Listed below are the minimum optical phonon frequency and density of 6 crystals that contain silicon. All values were calculated with rSCAN in GPAW.

| crystal | min. optical phonon at Γ (cm⁻¹) | density (g/cm³) |
|---|---|---|
| Si3C5 (P-43m) | 394.52 | 3.27 |
| SiC (wurtzite) | 271.59 | 3.22 |
| SiGe (Pmma) | 108.52 | 3.91 |
| Si3Ge5 (P-43m) | 95.88 | 4.27 |
| SiGe (wurtzite) | 77.38 | 3.91 |
| SiSn (Fmmm) | 73.48 | 4.29 |

In general, the density is lower for crystals whose minimum optical phonon frequency is higher. One exception is Si3C5, whose minimum optical phonon frequency (394.52 cm⁻¹) is higher than that of SiC (271.59 cm⁻¹) while its density (3.27 g/cm³) is higher than that of SiC (3.22 g/cm³).